Below are the change in volume per atom, maximum gap near the Fermi level, distance to the site's neighbours and maximum atomic spin moment of 7 point defects in crystals that contain sulfur. All values come from PBEsol calculations run in Quantum ESPRESSO.

```
crystal	crystal structure	defect	change in volume (%)	max. gap near the Fermi level (eV)	mean distance to neighbours (Å)	max. spin moment of an atom (μB)
TiSnS4	I-4	In-doped, cell of 30 atoms	-0.512	1.0	2.4635	0.1
RbSO2F	P2_1/m	12.5% H	-0.799	1.7	1.3894	0.2
Zn2TeS	R3m	7.14% Ga	1.368	0.8	2.6134	0.2
BaPbS2	R-3m	Sb-doped, cell of 28 atoms	1.767	1.3	3.2004	0.2
La2SO2	P-3m1	25% As, +3% biaxial strain in the (0001) plane	1.786	2.0	3.0924	0.5
LiHS	Pmc2_1	25% Mn	-5.652	0.4	2.3814	3.5
Cd2SeS	P-4m2	12.5% Mn	-2.125	0.4	2.4587	4.0
```

The distance to the site's neighbours mostly increases along with the change in volume per atom, with some exceptions. The tendency does not hold for RbSO2F with 12.5% H and LiHS with 25% Mn. Although RbSO2F with 12.5% H has a larger change in volume per atom (−0.799 % against −5.652 %), its distance to the site's neighbours is smaller (1.3894 Å against 2.3814 Å). At 1.786 %, the change in volume per atom of La2SO2 with 25% As is the largest in the set. The change in volume per atom of LiHS with 25% Mn, −5.652 %, is the smallest.